Computed formation energy and minimum direct gap for crystals of space group R-3m that contain sulfur

Here are 8 crystals of space group R-3m that contain sulfur. We calculated their formation energy and minimum direct gap with PBEsol, using VASP. The mean atomic mass isn't a calculated result. It follows straight from the formula.

\begin{tabular}{lrrr}
\hline
crystal & formation energy (eV/atom) & mean atomic mass (u) & minimum direct gap (eV) \\
\hline
Pb7Se3S4 & -0.54 & 130 & 0.17 \\
Mg6ZnS7 & -1.35 & 31 & 2.22 \\
NaYS2 & -1.89 & 44 & 2.97 \\
CsInS2 & -0.90 & 78 & 1.96 \\
Sr2SO & -2.41 & 56 & 2.68 \\
LuAgS2 & -1.27 & 87 & 2.13 \\
Rb2ZnSeSO6 & -1.50 & 40 & 4.01 \\
MgPbS2 & -0.96 & 74 & 1.30 \\
\hline
\end{tabular}

Put the minimum direct gap next to the formation energy. Mostly, when one goes up, the other goes down. The trend isn't perfect. Compare Rb2ZnSeSO6 with Sr2SO. Minimum direct gap: 4.01 eV and 2.68 eV. Formation energy: -1.50 eV/atom and -2.41 eV/atom. So Rb2ZnSeSO6 has the larger minimum direct gap, but its formation energy is higher.